Crystals of space group R-3m: elastic constant C33, mean nearest-neighbour distance, elastic constant C11 and elastic constant C12

We consider 13 crystals of space group R-3m. Their elastic constant C33, mean nearest-neighbour distance, elastic constant C11 and elastic constant C12 were calculated with the unnamed code at the PBEsol level and are listed below.

```json
[
  {"crystal": "ZrTa6C7", "C33 (GPa)": 576.3, "mean nearest-neighbour distance (Å)": 2.2265, "C11 (GPa)": 616.91, "C12 (GPa)": 161.1},
  {"crystal": "Sc4AlN5", "C33 (GPa)": 465.6, "mean nearest-neighbour distance (Å)": 2.1859, "C11 (GPa)": 440.64, "C12 (GPa)": 119.7},
  {"crystal": "Ti3Co4Ag", "C33 (GPa)": 287.8, "mean nearest-neighbour distance (Å)": 2.4386, "C11 (GPa)": 292.77, "C12 (GPa)": 163.1},
  {"crystal": "Si4Ge", "C33 (GPa)": 184.5, "mean nearest-neighbour distance (Å)": 2.3593, "C11 (GPa)": 176.46, "C12 (GPa)": 50.0},
  {"crystal": "LiBiO2", "C33 (GPa)": 97.4, "mean nearest-neighbour distance (Å)": 2.3565, "C11 (GPa)": 148.75, "C12 (GPa)": 74.0},
  {"crystal": "InAgS2", "C33 (GPa)": 109.5, "mean nearest-neighbour distance (Å)": 2.6576, "C11 (GPa)": 132.16, "C12 (GPa)": 62.6},
  {"crystal": "KCrS2", "C33 (GPa)": 103.5, "mean nearest-neighbour distance (Å)": 2.5804, "C11 (GPa)": 123.12, "C12 (GPa)": 33.4},
  {"crystal": "Y4GaAgHg2", "C33 (GPa)": 127.5, "mean nearest-neighbour distance (Å)": 3.1113, "C11 (GPa)": 120.92, "C12 (GPa)": 54.4},
  {"crystal": "Bi4Se3", "C33 (GPa)": 48.8, "mean nearest-neighbour distance (Å)": 2.9509, "C11 (GPa)": 79.34, "C12 (GPa)": 31.5},
  {"crystal": "SrNiF6", "C33 (GPa)": 152.1, "mean nearest-neighbour distance (Å)": 1.8863, "C11 (GPa)": 75.85, "C12 (GPa)": 45.1},
  {"crystal": "Mg3Sn2S2", "C33 (GPa)": 100.6, "mean nearest-neighbour distance (Å)": 2.6343, "C11 (GPa)": 48.85, "C12 (GPa)": 25.3},
  {"crystal": "ZrSn3Te8", "C33 (GPa)": 35.9, "mean nearest-neighbour distance (Å)": 2.9165, "C11 (GPa)": 40.09, "C12 (GPa)": 25.9},
  {"crystal": "K4BrCl3", "C33 (GPa)": 25.7, "mean nearest-neighbour distance (Å)": 3.1472, "C11 (GPa)": 29.53, "C12 (GPa)": 9.7}
]
```

The mean nearest-neighbour distance is largest for K4BrCl3, at 3.1472 Å, and smallest for SrNiF6, at 1.8863 Å. The elastic constant C33 and the mean nearest-neighbour distance tend to move in opposite directions: where the elastic constant C33 is higher, the mean nearest-neighbour distance is usually smaller.

Not every pair follows this pattern. For Y4GaAgHg2 the elastic constant C33 is 127.5 GPa and for LiBiO2 it is 97.4 GPa, so Y4GaAgHg2 has the higher elastic constant C33, yet the mean nearest-neighbour distance of Y4GaAgHg2, 3.1113 Å, is larger than the 2.3565 Å of LiBiO2. Likewise, ZrTa6C7 has a higher elastic constant C33 than SrNiF6, 576.3 GPa as opposed to 152.1 GPa, but its mean nearest-neighbour distance of 2.2265 Å is larger than that of SrNiF6, which is 1.8863 Å.